Films that contain germanium: minimum direct gap and mean nearest-neighbour distance from calculation

Using VASP 6.6.1 at the PBEsol level, the minimum direct gap and mean nearest-neighbour distance were worked out for 12 films that contain germanium, as the table shows.

| crystal | crystal structure | film | minimum direct gap (eV) | mean nearest-neighbour distance (Å) |
|---|---|---|---|---|
| ZrGeO4(100) | Cmmm | 9.8 Å | 0.68 | 1.907 |
| GeTe(11-20) | R3m | 6.2 Å | 0.57 | 2.672 |
| SiGeO4(010) | Pc | 14.2 Å | 2.93 | 1.646 |
| Si4GeC3(010) | Cm | 6.4 Å | 1.09 | 1.895 |
| MgGeAs2(110) | I-42d | 8.4 Å | 0.86 | 2.444 |
| HfGeO4(010) | P2_1/m | 3.9 Å | 4.48 | 1.811 |
| Ge2SnN4(010) | P2_1/m | 6.4 Å | 0.67 | 1.822 |
| GeSnO4(001) | I4_1/a | 8.0 Å | 1.36 | 1.839 |
| TiGeO4(100) | Pmn2_1 | 7.3 Å | 1.64 | 1.812 |
| ZnGeN2(11-20) | R3m | 9.6 Å | 0.34 | 1.847 |
| GeO2(001) | Pbcn | 4.8 Å | 3.41 | 1.749 |
| Ge4Br(111) | – | 13 Å, H-capped, Br at the surface | 0.16 | 2.398 |

At one end of the range was GeTe(11-20), with a mean nearest-neighbour distance of 2.672 Å. At the other was SiGeO4(010), with 1.646 Å. Where the minimum direct gap was larger, the mean nearest-neighbour distance was usually smaller. A counterexample came from MgGeAs2(110) and ZnGeN2(11-20): with 0.86 eV the minimum direct gap of MgGeAs2(110) was larger than the 0.34 eV of ZnGeN2(11-20), but its mean nearest-neighbour distance of 2.444 Å was larger than 1.847 Å.